**Table of median optical transition energy, extinction coefficient at 589 nm and onset of strong absorption for crystals that contain magnesium**

Calculated median optical transition energy, extinction coefficient at 589 nm and onset of strong absorption are given for 10 crystals that contain magnesium. The calculations used HSE06 and were run in VASP.

| crystal | median optical transition energy (eV) | extinction coefficient at 589 nm | onset of absorption above 10 per μm (eV) |
|---|---|---|---|
| Mg3ZnS4 (P-43m) | 8.2 | 0.000 | 5.084 |
| MgBeGe2P4 (I-4) | 5.5 | 0.005 | 2.996 |
| Mg4Se3O (Pm-3m) | 7.4 | 0.000 | 4.309 |
| Mg2HgAs2 (P3m1) | 3.5 | 1.135 | 1.723 |
| Mg2InAgS4 (I-42m) | 7.6 | 0.000 | 4.107 |
| MgAs3P (Pc) | 4.8 | 0.297 | 2.363 |
| Mg2SiSnAs4 (I-4) | 4.8 | 0.102 | 2.647 |
| MgSn2SeS2 (I4/mmm) | 3.7 | 0.877 | 1.621 |
| MgSiO3 (R-3) | 15.6 | 0.000 | 8.835 |
| Mg4SeO3 (Pm-3m) | 9.9 | 0.000 | 5.818 |

The 3 crystals that contain arsenic have a mean extinction coefficient at 589 nm of 0.511. For the others the mean is 0.126. A higher median optical transition energy mostly goes with a lower extinction coefficient at 589 nm in this set.